### Band gap and lattice parameter a calculated for crystals of space group P1

The following table gathers 10 crystals of space group P1. For each of them, the band gap and lattice parameter a were obtained by calculation with PBE+D3(BJ) in CP2K 2026.2. It should be kept in mind that such calculations say nothing about whether each of these crystals can actually be made. Some of them exist only on paper.

| crystal | band gap (eV) | a (Å) |
|---|---|---|
| SiO2 | 5.708 | 4.915 |
| MgZn3Si4N8 | 3.428 | 5.039 |
| Si2GeSnO8 | 3.207 | 5.083 |
| Zn4SiGeSn2N8 | 1.307 | 5.335 |
| GeSnSe3S | 1.169 | 5.630 |
| K4Zn3CdO6 | 1.188 | 6.044 |
| K4ZnCd3O6 | 0.813 | 6.334 |
| In5AsP3N | 0.000 | 7.037 |
| AlGaIn8As4P6 | 0.350 | 7.242 |
| CdAg2GeSe4 | 0.000 | 7.257 |

The largest lattice parameter a in the table belongs to CdAg2GeSe4 (7.257 Å), the smallest to SiO2 (4.915 Å). Crystals with a larger band gap tend to have a smaller lattice parameter a, though the rule is not without exceptions.

K4Zn3CdO6 is an exception: its band gap is larger than that of GeSnSe3S (1.188 eV against 1.169 eV), yet its lattice parameter a is larger, 6.044 Å against 5.630 Å. The 4 crystals that contain silicon have a mean lattice parameter a of 5.093 Å, the others one of 6.591 Å.